Films with (110) faces: minimum direct gap and electron affinity

Using PBE+D3(BJ) in SIESTA, we calculated the minimum direct gap and electron affinity of 6 films with (110) faces, and the results are listed below. Structure relaxation was done separately, with PBE, ahead of the calculations reported here.

```
crystal,crystal structure,film,minimum direct gap (eV),electron affinity (eV)
InAs(110),zinc blende,17.5 Å,0.415,4.4
InCuSe2(110),I-42d,6.2 Å,1.095,4.2
Ga2O3(110),C2/m,12.0 Å,1.800,5.0
CsRbSnBr6(110),F-43m,3.9 Å,1.934,4.3
Mg3ZnO4(110),P4/mmm,8.5 Å,2.889,2.3
LiPN2(110),I-42d,9.7 Å,3.067,3.2
```

A larger electron affinity mostly comes with a smaller minimum direct gap in this table, though not in every case. Exceptions exist. For Ga2O3(110), the electron affinity is 5.0 eV and the minimum direct gap 1.800 eV, for InAs(110) they are 4.4 eV and 0.415 eV, so the electron affinity of Ga2O3(110) is larger while its minimum direct gap is larger. The largest electron affinity in the table belongs to Ga2O3(110) (5.0 eV). The smallest electron affinity belongs to Mg3ZnO4(110) (2.3 eV).